## Calculated surface energy and mean nearest-neighbour distance of films with (110) faces

The following table holds calculated surface energy and mean nearest-neighbour distance for 8 films with (110) faces. The calculations used PET-OMAD-S and were run in UPET.

```
crystal	crystal structure	film	surface energy (J/m²)	mean nearest-neighbour distance (Å)
TaC(110)	rock salt	14.1 Å	3.456	2.1733
ScZnAlPd(110)	F-43m	6.8 Å	1.304	2.6392
ZrTaC2(110)	P4/mmm	4.6 Å	1.756	2.1671
HfC(110)	zinc blende	7.1 Å	2.004	2.1050
Al2Pt(110)	antifluorite	10.4 Å	1.450	2.5073
In2SbAs(110)	I-42d	13.4 Å	0.461	2.6779
RuGe(110)	CsCl type	8.5 Å	1.351	2.5322
Ti2Pd(110)	I4/mmm	4.4 Å	1.826	2.6035
```

No crystal here exceeds TaC(110) in surface energy, and none falls below In2SbAs(110). As a tendency, the surface energy is lower in those crystals whose mean nearest-neighbour distance is larger.

Ti2Pd(110) and Al2Pt(110) depart from this pattern. The mean nearest-neighbour distance is larger for Ti2Pd(110) (2.6035 Å) than for Al2Pt(110) (2.5073 Å), yet the surface energy of Ti2Pd(110), at 1.826 J/m², is higher than the 1.450 J/m² found for Al2Pt(110). A mean surface energy of 2.405 J/m² is found for the 3 crystals that contain carbon, compared with 1.278 J/m² for the rest. For TaC(110) and ZrTaC2(110), the mean nearest-neighbour distance is almost the same (2.1733 Å and 2.1671 Å), while the surface energy is 3.456 J/m² for the first and 1.756 J/m² for the second.